# Point defects in crystals that contain indium: distance to the site's neighbours and change in volume per atom

For each of 11 point defects in crystals that contain indium, the table gives distance to the site's neighbours and change in volume per atom. Values are results of r2SCAN calculations carried out with the unnamed plane-wave code.

\begin{tabular}{lrrrr}
\hline
crystal & crystal structure & defect & mean distance to neighbours (Å) & change in volume (\%) \\
\hline
InN & wurtzite & 5.56\% Pb & 2.226 & 1.207 \\
InCuSe2 & I-42d & 25\% Be & 2.267 & -0.434 \\
YScInN3 & P3m1 & Hf-doped, cell of 24 atoms & 2.267 & -1.895 \\
Zr2InN & P6\_3/mmc & C-doped, cell of 32 atoms & 2.285 & 0.595 \\
CuInS2 & I-42d & 25\% Mo & 2.298 & 4.480 \\
ScInN2 & P4/mmm & O-doped, cell of 32 atoms & 2.345 & 0.103 \\
AlIn2N3 & Cm & 16.7\% Si & 2.457 & 10.816 \\
Ga2InSbAs2 & Imm2 & Ge-doped, −1\% biaxial strain in the (001) plane, cell of 30 atoms & 2.546 & 0.520 \\
InCuTe2 & I-42d & Sb-doped, cell of 32 atoms & 2.651 & -0.298 \\
In4As2PN & Cm & S-doped, cell of 32 atoms & 2.694 & 3.553 \\
Sc6InCd & P-6m2 & Zr-doped, cell of 24 atoms & 3.176 & -0.273 \\
\hline
\end{tabular}

The change in volume per atom ranges from -1.895 % for Hf-doped YScInN3 to 10.816 % for AlIn2N3 with 16.7% Si. No clear relation between the distance to the site's neighbours and the change in volume per atom is apparent in this table. Splitting the table by whether the crystals contain scandium gives mean changes in volume per atom of -0.688 % for those 3 crystals and 2.555 % for the others. With almost equal distances to the site's neighbours, 2.267 Å for Hf-doped YScInN3 and 2.298 Å for CuInS2 with 25% Mo, the two crystals differ clearly in change in volume per atom, at -1.895 % and 4.480 %.